This table holds calculated values of the density of states near the Fermi level, mean nearest-neighbour distance and work function for 12 films that contain tantalum. The calculations were done in VASP at the PBEsol level.

| crystal | crystal structure | film | DOS within 0.2 eV of the Fermi level (states/eV per atom) | mean nearest-neighbour distance (Å) | work function (eV) |
|---|---|---|---|---|---|
| TaVO4(100) | I-4m2 | 5.8 Å | 0.45 | 1.894 | 3.9 |
| TaN(10-10) | NiAs type | 5.1 Å | 0.57 | 2.107 | 3.7 |
| Ta3NbN4(100) | Imm2 | 7.3 Å | 0.52 | 2.131 | 4.4 |
| TaNb3N4(10-10) | – | 10 Å, Ta at the surface | 0.46 | 2.146 | 4.2 |
| Ta3Mo3As2N4(10-10) | – | 8 Å, As at the surface | 0.56 | 2.211 | 4.9 |
| MgTa6Ga2C3(10-10) | – | 8 Å, Mg at the surface | 0.59 | 2.304 | 4.0 |
| TiTaAlSi(11-20) | – | 7 Å, Al at the surface | 0.92 | 2.510 | 3.7 |
| Ta2W3MoSi3(010) | – | 9 Å, Mo at the surface | 0.82 | 2.510 | 4.2 |
| Ta2WSi6(001) | C222 | 13.1 Å | 0.60 | 2.542 | 4.1 |
| Hf3TaPd3Si2(001) | – | 11 Å, Ta at the surface | 0.88 | 2.561 | 3.9 |
| TaW(100) | – | 11 Å, W at the surface | 0.95 | 2.689 | 4.1 |
| Ta2WMo(010) | Immm | 6.9 Å | 0.91 | 2.723 | 4.9 |

Crystals with a larger mean nearest-neighbour distance mostly have a higher density of states near the Fermi level as well, although this is a tendency rather than a strict rule. Not every pair follows this. Although TaNb3N4(10-10) has a larger mean nearest-neighbour distance than TaN(10-10) (2.146 Å against 2.107 Å), its density of states near the Fermi level is lower (0.46 states/eV per atom against 0.57 states/eV per atom). Although TiTaAlSi(11-20) and Ta2WSi6(001) share nearly the same mean nearest-neighbour distance, 2.510 Å and 2.542 Å, they differ clearly in density of states near the Fermi level, which is 0.92 states/eV per atom for TiTaAlSi(11-20) and 0.60 states/eV per atom for Ta2WSi6(001). Ta2WMo(010) has the largest mean nearest-neighbour distance of the table, 2.723 Å. At the other end is TaVO4(100), with 1.894 Å.